Density of states near the Fermi level, mean nearest-neighbour distance, surface energy and work function of films with (010) faces that contain nitrogen

Calculations with r2SCAN in the unnamed plane-wave code gave density of states near the Fermi level, mean nearest-neighbour distance, surface energy and work function for 11 films with (010) faces that contain nitrogen. The results are listed below.

| crystal | crystal structure | film | DOS within 0.2 eV of the Fermi level (states/eV per atom) | mean nearest-neighbour distance (Å) | surface energy (J/m²) | work function (eV) |
|---|---|---|---|---|---|---|
| ZrTi7N4(010) | Amm2 | 10.5 Å | 0.70 | 2.0489 | 2.436 | 3.61 |
| BaN2(010) | C2/c | 4.4 Å | 0.55 | 1.7139 | 0.730 | 1.51 |
| ZrHfN2(010) | C2/m | 6.4 Å | 0.51 | 2.1328 | 2.559 | 3.92 |
| HfTi2CN2(010) | Imm2 | 4.3 Å | 0.45 | 2.0831 | 1.721 | 2.58 |
| ZrTiNbN3(010) | Imm2 | 4.4 Å | 0.44 | 2.1445 | 1.442 | 2.54 |
| TiNb2N3(010) | Cmcm | 7.6 Å | 0.44 | 2.1216 | 2.216 | 3.82 |
| Nb2WCN2(010) | Amm2 | 8.8 Å | 0.43 | 2.1397 | 3.077 | 4.26 |
| Ti2CN(010) | C2/m | 7.5 Å | 0.35 | 2.0447 | 3.402 | 3.51 |
| Hf2TiCN2(010) | Imm2 | 11.3 Å | 0.35 | 2.1695 | 1.689 | 2.59 |
| Ba6NO3F2(010) | C2/m | 17.6 Å | 0.26 | 2.6502 | 0.429 | 2.36 |
| TaNb2CN2(010) | Imm2 | 4.4 Å | 0.24 | 2.1261 | 1.373 | 3.15 |

A higher surface energy mostly goes with a larger work function. HfTi2CN2(010) does not follow this. Its surface energy is higher than that of TaNb2CN2(010), 1.721 J/m² against 1.373 J/m². Yet its work function is smaller: 2.58 eV against 3.15 eV. Ti2CN(010) and ZrHfN2(010) likewise do not follow the tendency. For Ti2CN(010), the surface energy is 3.402 J/m². For ZrHfN2(010), it is 2.559 J/m². The work function is 3.51 eV for Ti2CN(010) and 3.92 eV for ZrHfN2(010). So Ti2CN(010) has the higher surface energy, but its work function is smaller.